Molybdenum-doped crystals that contain boron: calculated substitution energy and density of states near the Fermi level

The table lists the substitution energy and density of states near the Fermi level of 9 molybdenum-doped crystals that contain boron, which we calculate with r2SCAN in VASP 6.6.1.

```
crystal  crystal structure                      defect  substitution energy (eV)  DOS within 0.4 eV of the Fermi level (states/eV per atom)
W2B                 I4/mcm  Mo-doped, cell of 24 atoms                     −0.13                                                      0.507
VB2                 P6/mmm  Mo-doped, cell of 24 atoms                      1.53                                                      0.367
TiNbB2                Amm2  Mo-doped, cell of 28 atoms                      0.10                                                      0.354
NbB2                P6/mmm  Mo-doped, cell of 24 atoms                      1.43                                                      0.315
ThWB4                 Cmmm  Mo-doped, cell of 24 atoms                     −0.28                                                      0.309
ScB2                P6/mmm  Mo-doped, cell of 54 atoms                      0.25                                                      0.249
TiB2                P6/mmm  Mo-doped, cell of 24 atoms                      2.09                                                      0.207
HfB2                P6/mmm  Mo-doped, cell of 24 atoms                      2.41                                                      0.154
ZrB2                P6/mmm  Mo-doped, cell of 54 atoms                      2.60                                                      0.149
```

The density of states near the Fermi level ranges from 0.149 states/eV per atom for Mo-doped ZrB2 to 0.507 states/eV per atom for Mo-doped W2B. The density of states near the Fermi level tends to fall as the substitution energy rises: where the substitution energy is higher, the density of states near the Fermi level is mostly lower. Mo-doped VB2 and Mo-doped ThWB4 go against this tendency: Mo-doped VB2 has the higher substitution energy (1.53 eV against −0.28 eV), yet its density of states near the Fermi level is higher, 0.367 states/eV per atom against 0.309 states/eV per atom. Defect energies refer to neutral defects, with atoms exchanged with the pure elements.